**Crystals of space group R3 and their calculated minimum direct gap and effective hole mass**

For 8 crystals of space group R3, the minimum direct gap and effective hole mass given below were obtained from r2SCAN calculations performed in VASP. Structural relaxation preceded the calculations and was carried out with PBEsol. The column for mean atomic mass is derived from the formula and does not depend on the calculations.

\begin{tabular}{lrrr}
\hline
crystal & minimum direct gap (eV) & hole mass (mₑ) & mean atomic mass (u) \\
\hline
MgCdSn2O6 & 2.468 & 2.19 & 47 \\
YGa2InO6 & 3.299 & 1.88 & 44 \\
Sc2GaInO6 & 4.147 & 1.45 & 37 \\
ScAlGa2Se6 & 1.333 & 1.07 & 69 \\
Mg2VBO6 & 3.362 & 2.62 & 21 \\
ZnCdSn2O6 & 1.971 & 2.75 & 51 \\
MgZnSn2O6 & 2.733 & 2.08 & 42 \\
Mg2GeSnO6 & 4.031 & 1.87 & 34 \\
\hline
\end{tabular}

Sorting the crystals by effective hole mass does not produce any clear ordering in minimum direct gap. Among the entries, the largest effective hole mass belongs to ZnCdSn2O6, at 2.75 mₑ, and the smallest to ScAlGa2Se6, at 1.07 mₑ.